# Crystals that contain aluminium: mean nearest-neighbour distance, formation energy, maximum zone-centre phonon frequency without LO shift and density

The table below lists mean nearest-neighbour distance, formation energy, maximum zone-centre phonon frequency without LO shift and density for 9 crystals that contain aluminium. All values were calculated with PET-OMat-S in UPET.

| crystal | mean nearest-neighbour distance (Å) | formation energy (eV/atom) | max. phonon at Γ, no LO shift (cm⁻¹) | density (g/cm³) |
|---|---|---|---|---|
| KLaAl8 (C2/m) | 2.79 | −0.1557 | 364.96 | 2.95 |
| NbAl5 (P6_322) | 2.82 | −0.2201 | 346.27 | 3.87 |
| Sc2Al2Sn (P4/mbm) | 2.74 | −0.4316 | 372.62 | 4.19 |
| AlAgTeSe (Cc) | 2.55 | −0.4869 | 332.61 | 5.02 |
| Al2Pb (antifluorite) | 3.00 | 0.4587 | 159.67 | 5.24 |
| AlNi (P4/mmm) | 2.50 | −0.6553 | 293.32 | 5.92 |
| AlCuSn (I4mm) | 2.71 | 0.0808 | 211.86 | 6.28 |
| Al4Ni2AgIr (P4/mmm) | 2.59 | −0.5163 | 341.47 | 8.02 |
| TiAlRh2 (P4/mmm) | 2.65 | −0.9296 | 358.09 | 8.12 |

Crystals with a larger mean nearest-neighbour distance mostly have a higher formation energy as well. It is a tendency, not a strict rule. NbAl5 is one case that doesn't fit. Its mean nearest-neighbour distance of 2.82 Å is larger than the 2.71 Å of AlCuSn. Its formation energy of −0.2201 eV/atom is lower than the 0.0808 eV/atom of AlCuSn. Al2Pb comes out with the highest formation energy, 0.4587 eV/atom. At the other end is TiAlRh2, with −0.9296 eV/atom.